### Density and volume per atom of crystals of space group P4/mmm that contain silicon

For 10 crystals of space group P4/mmm that contain silicon, density and volume per atom were calculated with PBE, using the unnamed code. The results are tabulated below. Mean atomic mass is not a calculated result. It follows from the formula.

| crystal | density (g/cm³) | volume per atom (Å³) | mean atomic mass (u) |
|---|---|---|---|
| MoSi2 | 4.4 | 19.3 | 50.71 |
| HfSi4 | 3.3 | 29.0 | 58.17 |
| W3SiGe | 12.7 | 17.0 | 130.45 |
| Si2B2C | 2.8 | 10.7 | 17.96 |
| RuSi6 | 4.0 | 16.0 | 38.51 |
| Ga2SiS | 4.5 | 18.3 | 49.90 |
| In2SiS | 5.3 | 22.6 | 72.45 |
| HfTi4Si | 5.7 | 19.4 | 66.34 |
| HfTi2Si2 | 4.1 | 26.5 | 66.08 |
| SiBBr | 3.6 | 18.4 | 39.60 |

Crystals with a higher mean atomic mass mostly have a higher density as well. The tendency does not hold for HfSi4 and RuSi6. Despite a higher mean atomic mass (58.17 u against 38.51 u), HfSi4 has a lower density, 3.3 g/cm³ against 4.0 g/cm³.

Density is mean atomic mass divided by volume per atom. The atoms of HfSi4 are heavier than those of RuSi6, but they also occupy more space, 29.0 Å³ against 16.0 Å³. The larger volume per atom makes HfSi4 the less dense of the two. Density ranges from 2.8 g/cm³ for Si2B2C to 12.7 g/cm³ for W3SiGe.